Crystals of four elements: computed density of states near the Fermi level and Fermi velocity

Below are 11 crystals of four elements with their density of states near the Fermi level and Fermi velocity. The values were calculated with r2SCAN+rVV10, using VASP. Structure relaxation was done earlier, with PBEsol. The mean atomic mass in the table is not a calculated result. It follows from the formula.

```
crystal   structure  DOS within 0.2 eV of the Fermi level (states/eV per atom)  mean Fermi velocity (×10⁵ m/s)  mean atomic mass (u)
TiGeSnC        P3m1                                                        0.6                           2.887                 62.80
HfTiCN          R3m                                                        0.3                           7.063                 63.09
TiWCN           R3m                                                        0.3                           6.452                 64.43
VWCN            R3m                                                        0.4                           4.722                 65.20
ZrHfCN          R3m                                                        0.2                           8.991                 73.93
YAsTeSe         R3m                                                        0.3                           4.161                 92.60
CoNiIrMo       Pmmm                                                        1.0                           2.587                101.45
GeSnPbC        P3m1                                                        0.5                           6.849                102.64
NiCuAuSn      F-43m                                                        0.4                           7.577                109.48
YBiTeSe         R3m                                                        0.5                           4.780                126.11
LiPtRhBi      F-43m                                                        0.9                           2.993                128.48
```

On the whole, the density of states near the Fermi level is lower where the Fermi velocity is higher. GeSnPbC and YAsTeSe go against this. The Fermi velocity of GeSnPbC is higher (6.849 ×10⁵ m/s against 4.161 ×10⁵ m/s), but its density of states near the Fermi level is higher (0.5 states/eV per atom against 0.3 states/eV per atom). A further exception is NiCuAuSn compared with TiWCN. NiCuAuSn has the higher Fermi velocity (7.577 ×10⁵ m/s versus 6.452 ×10⁵ m/s), while its density of states near the Fermi level of 0.4 states/eV per atom is higher than that of TiWCN, which is 0.3 states/eV per atom. The mean density of states near the Fermi level is 0.3 states/eV per atom for the 4 crystals that contain nitrogen and 0.6 states/eV per atom for the remainder. The density of states near the Fermi level is highest for CoNiIrMo (1.0 states/eV per atom) and lowest for ZrHfCN (0.2 states/eV per atom).

Calculations of this kind do not show whether all of these crystals can be made, and some of them exist only on paper.